Calculated density and volume per atom of crystals of space group Cm

Using SevenNet with SevenNet-l3i5+D3(BJ), the density and volume per atom were calculated for 18 crystals of space group Cm, and the results are gathered in the table. Unlike the other columns, the mean atomic mass comes from the formula alone rather than from the calculations.

```
crystal       density (g/cm³)  volume per atom (Å³)  mean atomic mass (u)
KPH2SO3                   2.2                  14.2                  19.0
Al6TeSe2S3                3.1                  24.4                  45.3
KPTeH2O3                  3.2                  16.2                  31.0
Mg5Zn3TeSeS6              3.3                  22.8                  44.8
ScAl3N4                   3.3                  11.3                  22.7
MgZn3S4                   3.6                  20.2                  43.6
Ga4In2SeS5                4.3                  23.8                  62.3
AlGa3As3P                 4.6                  22.1                  61.5
Ga3B3AsN5                 4.8                  11.1                  32.2
In2SeS                    5.0                  28.2                  85.2
Ga7InSe8                  5.1                  25.1                  77.2
ZnCd2Sn3O6                5.7                  18.1                  61.9
GaInO3                    6.3                  12.2                  46.5
Zn3Hg2Te3S2               6.4                  27.3                 104.4
Sb4Te3Se3                 6.4                  28.8                 110.7
BiSb3Te3Se3               6.7                  29.6                 119.4
Hf3Ti3N4O6                6.8                  12.7                  51.9
ZrTi2Pb3O9                7.8                  13.5                  63.5
```

At one end of the range sits BiSb3Te3Se3, with a volume per atom of 29.6 Å³. At the other end is Ga3B3AsN5, with 11.1 Å³. Broadly, crystals with a higher mean atomic mass also tend to have a larger volume per atom.

Still, there are departures from the trend, such as ZrTi2Pb3O9 and Al6TeSe2S3. Here ZrTi2Pb3O9 has the higher mean atomic mass, at 63.5 u against 45.3 u, while its volume per atom is smaller, at 13.5 Å³ against 24.4 Å³. Splitting the table helps here: the 3 crystals that contain nitrogen average 11.7 Å³ in volume per atom, the remaining ones 21.8 Å³. Ga4In2SeS5 and ZrTi2Pb3O9 have nearly the same mean atomic mass (62.3 u and 63.5 u), yet their volume per atom values differ clearly, at 23.8 Å³ and 13.5 Å³.